**A look at linear thermal expansion coefficient at 300 K, shear modulus and transverse speed of sound in crystals that contain strontium**

Calculations with PET-OMAD-S, run in UPET, supplied the linear thermal expansion coefficient at 300 K, shear modulus and transverse speed of sound of the 11 crystals that contain strontium collected in the table below.

```json
[
  {"crystal": "SrCaRu4P4 (Cmmm)", "linear thermal expansion at 300 K (×10⁻⁶/K)": 9.38, "shear modulus (GPa)": 64, "transverse speed of sound (km/s)": 3.1},
  {"crystal": "Sr3CaF8 (Pm-3m)", "linear thermal expansion at 300 K (×10⁻⁶/K)": 19.47, "shear modulus (GPa)": 37, "transverse speed of sound (km/s)": 3.0},
  {"crystal": "Sr5CaBi2N2 (I4/mmm)", "linear thermal expansion at 300 K (×10⁻⁶/K)": 11.57, "shear modulus (GPa)": 42, "transverse speed of sound (km/s)": 2.7},
  {"crystal": "BaSr3Te4 (Pm-3m)", "linear thermal expansion at 300 K (×10⁻⁶/K)": 19.05, "shear modulus (GPa)": 19, "transverse speed of sound (km/s)": 2.0},
  {"crystal": "SrCl2 (fluorite)", "linear thermal expansion at 300 K (×10⁻⁶/K)": 23.57, "shear modulus (GPa)": 14, "transverse speed of sound (km/s)": 2.1},
  {"crystal": "Sr6SnPbO2 (Fm-3m)", "linear thermal expansion at 300 K (×10⁻⁶/K)": 17.98, "shear modulus (GPa)": 36, "transverse speed of sound (km/s)": 2.6},
  {"crystal": "BaSr3Cl8 (Pm-3m)", "linear thermal expansion at 300 K (×10⁻⁶/K)": 23.95, "shear modulus (GPa)": 13, "transverse speed of sound (km/s)": 2.0},
  {"crystal": "SrCaTe2 (P4/mmm)", "linear thermal expansion at 300 K (×10⁻⁶/K)": 13.23, "shear modulus (GPa)": 23, "transverse speed of sound (km/s)": 2.2},
  {"crystal": "Sr3CaTe4 (Pm-3m)", "linear thermal expansion at 300 K (×10⁻⁶/K)": 21.05, "shear modulus (GPa)": 22, "transverse speed of sound (km/s)": 2.1},
  {"crystal": "SrW2PbO8 (I-4)", "linear thermal expansion at 300 K (×10⁻⁶/K)": 12.89, "shear modulus (GPa)": 26, "transverse speed of sound (km/s)": 1.9},
  {"crystal": "Sr2IN (R-3m)", "linear thermal expansion at 300 K (×10⁻⁶/K)": 14.44, "shear modulus (GPa)": 26, "transverse speed of sound (km/s)": 2.3}
]
```

The transverse speed of sound spans a range from 1.9 km/s for SrW2PbO8 up to 3.1 km/s for SrCaRu4P4. There is a general trend linking the two properties. Crystals whose transverse speed of sound is higher mostly have a shear modulus that is higher too. The comparison between SrCl2 and SrW2PbO8 breaks the pattern. The transverse speed of sound is 2.1 km/s for SrCl2 and 1.9 km/s for SrW2PbO8, but the shear modulus of SrCl2, 14 GPa, is lower than the 26 GPa found for SrW2PbO8. Taken as a group, the 5 crystals that contain calcium reach an average transverse speed of sound of 2.6 km/s, whereas the rest average 2.1 km/s.